Below are maximum zone-centre phonon frequency without LO shift, refractive index and volume per atom of 6 crystals of space group P4_2/ncm. They come from PBE+D3(BJ) calculations run in VASP 6.6.1.

| crystal | max. phonon at Γ, no LO shift (cm⁻¹) | long-wavelength refractive index | volume per atom (Å³) |
|---|---|---|---|
| KH2N | 3346.82 | 1.687 | 12.49 |
| LiH2N | 3316.64 | 1.740 | 6.96 |
| NaH2N | 3290.85 | 1.718 | 9.21 |
| AuCl | 332.22 | 2.320 | 24.61 |
| AuBr | 240.03 | 2.514 | 27.30 |
| AuI | 198.51 | 2.759 | 31.40 |

Sorting by the maximum zone-centre phonon frequency without LO shift roughly sorts the crystals by the volume per atom in reverse. KH2N and LiH2N go against the tendency. The maximum zone-centre phonon frequency without LO shift is higher for KH2N, at 3346.82 cm⁻¹ against 3316.64 cm⁻¹. Its volume per atom is still larger, at 12.49 Å³ against 6.96 Å³. The mean volume per atom is 27.77 Å³ among the 3 crystals that contain gold. It is 9.55 Å³ among the others.